**Computed density, volume per atom and band gap of crystals of space group C2/m that contain silicon**

This page collects the density, volume per atom and band gap of 7 crystals of space group C2/m that contain silicon, as calculated with revTPSS in VASP 6.6.1. No calculation is needed for the mean atomic mass, which is fixed by the chemical formula.

```
crystal,density (g/cm³),mean atomic mass (u),volume per atom (Å³),band gap (eV)
Si3CO8,4.02,19,7.72,3.1
TiSi3O8,4.20,22,8.56,1.8
ZrSi3O8,4.64,25,9.05,3.2
Si3GeO8,4.73,24,8.34,3.8
Si3SnO8,5.14,28,8.91,3.4
Co3RuSi8,5.34,42,13.02,0.0
Ti2SiGe,5.49,49,14.85,0.0
```

- The density ranges from 4.02 g/cm³ for Si3CO8 up to 5.49 g/cm³ for Ti2SiGe.
- On the whole, crystals with a higher density also have a higher mean atomic mass, though the trend is not strict.
- This does not hold for Si3GeO8 and ZrSi3O8. The density of Si3GeO8 is higher (4.73 g/cm³ against 4.64 g/cm³), but its mean atomic mass of 24 u is lower than the 25 u of ZrSi3O8.